**Calculated band gaps of crystals that contain lutetium**

We calculated the band gaps of 19 crystals that contain lutetium. The method was SCAN, and the program was GPAW 26.7.0. The results are in the table. Before these calculations, the structures were relaxed with PBEsol. The mean atomic mass in the table followed directly from each formula.

```
crystal       structure  band gap (eV)  mean atomic mass (u)
LuNi2B2C         I4/mmm            0.0                  54.3
LuIn3        Cu3Au type            0.0                 129.9
Lu2MgGa         Heusler            0.0                 111.0
LuNiPtSi2          I4mm            0.0                  97.0
LuTl3        Cu3Au type            0.0                 197.0
LuInPd2         Heusler            0.0                 125.7
Lu3PbC            Pm-3m            0.0                 148.8
LuY                R-3m            0.0                 131.9
LuNiSb     half-Heusler            0.3                 118.5
LuZnAgP2           P3m1            0.6                  82.0
LuTaO4            P-4m2            2.5                  70.0
LuTaO4             Cmmm            3.1                  70.0
Lu2GaInO6            R3            3.2                  63.0
LuNbSi2O8         I-4m2            3.3                  37.7
LuAlGa2O6            R3            3.8                  43.7
LuScO3             P3m1            4.1                  53.6
Lu3GaO6              R3            4.4                  69.1
LaLuO3             P3m1            4.5                  72.4
LaLuAl2O6           R32            5.6                  46.4
```

We saw a tendency in the table. Where the band gap was larger, the mean atomic mass was mostly lower. An exception appeared with LuZnAgP2. Its band gap of 0.6 eV exceeded the 0.0 eV of LuNi2B2C. Its mean atomic mass of 82.0 u was nonetheless higher than that of LuNi2B2C, which was 54.3 u.